Each row is one of 18 crystals that contain lithium. The density and mean nearest-neighbour distance come from calculations with PET-MAD-S 1.6. The program was UPET.

```
crystal                density (g/cm³)  mean nearest-neighbour distance (Å)
Cs4LiAgBi2 (C2/m)                 4.98                                3.345
LiMg (R-3m)                       1.24                                3.084
LiPb (CsCl type)                  7.98                                3.070
LiAg2Pb (Heusler)                 9.11                                2.941
Li2Mg (cubic Laves)               1.06                                2.923
NaLiICl (P4/mmm)                  3.18                                2.870
Li2InAg (F-43m)                   5.60                                2.835
Li3Al2Bi2 (C2/m)                  4.95                                2.809
LiCdAs (half-Heusler)             5.24                                2.714
LiAgCl3 (R3c)                     3.46                                2.534
Na3LiS4 (P-6m2)                   2.04                                2.480
LiLaW2Se8 (I-4)                   5.85                                2.444
LiTaGaP3 (Ama2)                   5.88                                2.443
Li2GeS3 (Cc)                      2.49                                2.262
Li2BrF (Pmmn)                     3.23                                2.210
LiInO (P4/mmm)                    5.77                                2.149
CaLiInF6 (P-31c)                  3.84                                2.062
Li3SnC2 (Imm2)                    2.66                                1.937
```

There is no clear link between mean nearest-neighbour distance and density in this table. LiAg2Pb has the highest density in the table, at 9.11 g/cm³. Li2Mg has the lowest density, at 1.06 g/cm³.